# Overview of effective hole mass, effective electron mass, minimum direct gap and volume per atom for crystals of space group R3m

I've put the effective hole mass, effective electron mass, minimum direct gap and volume per atom of 9 crystals of space group R3m into the table below. The figures come from PBE calculations run in Quantum ESPRESSO.

```
crystal     hole mass (mₑ)  electron mass (mₑ)  minimum direct gap (eV)  volume per atom (Å³)
ZrAlAg2BO6           3.261                 0.4                    1.022                  13.4
Na2ZrAlBO6           1.860                 0.5                    3.026                  13.3
Ti2NiPtSn2           0.916                 1.4                    0.988                  18.9
ScAlO3               0.889                 1.6                    4.389                  10.6
KNbS3                0.681                 0.4                    1.370                  24.2
KIO3                 0.637                 0.5                    2.536                  18.9
Mg5Te3Se2            0.507                 0.2                    1.757                  31.3
Mg3Cd2TeS4           0.312                 0.2                    0.368                  26.1
CsGeCl3              0.284                 0.4                    2.092                  33.7
```

Broadly, the larger the effective hole mass, the smaller the volume per atom, though the rule is not strict. ZrAlAg2BO6 has a larger effective hole mass than ScAlO3 (3.261 mₑ against 0.889 mₑ), but its volume per atom, 13.4 Å³, is larger than that of ScAlO3, 10.6 Å³. The 3 crystals that contain aluminium have a mean volume per atom of 12.4 Å³, compared with 25.5 Å³ for the rest. CsGeCl3 has the largest volume per atom in the table, at 33.7 Å³, and ScAlO3 the smallest, at 10.6 Å³.